## Results for crystals of space group R3: elastic constant C13, elastic constant C44 and volume per atom

Calculated elastic constant C13, elastic constant C44 and volume per atom are given for 16 crystals of space group R3. The calculations used MACE-MPA-0 and were run in MACE. Unlike the other columns, the mean atomic mass is obtained from the formula and not computed.

| crystal | C13 (GPa) | C44 (GPa) | volume per atom (Å³) | mean atomic mass (u) |
|---|---|---|---|---|
| Al3BiO6 | 84.98 | 70.42 | 10.3 | 38.59 |
| Na3NbH6O7 | 24.66 | 19.60 | 10.5 | 16.47 |
| Co3RhSi4 | 165.41 | 118.03 | 11.4 | 49.01 |
| Hf3Si3N8 | 101.72 | 73.23 | 11.6 | 52.27 |
| AlIn3O6 | 100.51 | 71.91 | 11.9 | 46.74 |
| LaYCr2O6 | 102.46 | 78.81 | 12.0 | 42.78 |
| LaSc2AlO6 | 87.01 | 53.35 | 12.2 | 35.18 |
| ScRu2BiO6 | 150.62 | 51.47 | 12.3 | 55.21 |
| LaSc2GaO6 | 85.06 | 58.91 | 12.3 | 39.45 |
| LiNbAgBiO6 | 62.31 | 51.82 | 12.8 | 51.27 |
| Al4CuPt3 | 125.12 | 58.78 | 14.4 | 94.59 |
| LaSc2InO6 | 60.43 | 42.39 | 14.6 | 43.96 |
| BaCo2SbAsO8 | 32.82 | 23.89 | 14.9 | 44.61 |
| Ti2GaCuS6 | 47.11 | 3.99 | 18.2 | 42.14 |
| LiTa2AgSe6 | 33.85 | 0.23 | 22.9 | 95.05 |
| Mg2TiGeSe6 | 31.04 | 7.38 | 23.3 | 64.29 |

The elastic constant C44 and the elastic constant C13 broadly rise together: a higher elastic constant C44 usually comes with a higher elastic constant C13. The tendency does not hold for Al3BiO6 compared with ScRu2BiO6. With a higher elastic constant C44 (70.42 GPa, against 51.47 GPa for ScRu2BiO6), Al3BiO6 has a lower elastic constant C13, 84.98 GPa against 150.62 GPa. ScRu2BiO6 and LiNbAgBiO6 have nearly the same elastic constant C44 (51.47 GPa and 51.82 GPa) but clearly different elastic constants C13 (150.62 GPa and 62.31 GPa). Replacing one element by the next one down its group reduces the elastic constant C13 at every step: LaSc2AlO6 87.01 GPa, LaSc2GaO6 85.06 GPa, LaSc2InO6 60.43 GPa. In this table the elastic constant C13 is highest for Co3RhSi4 and lowest for Na3NbH6O7, with values of 165.41 GPa and 24.66 GPa.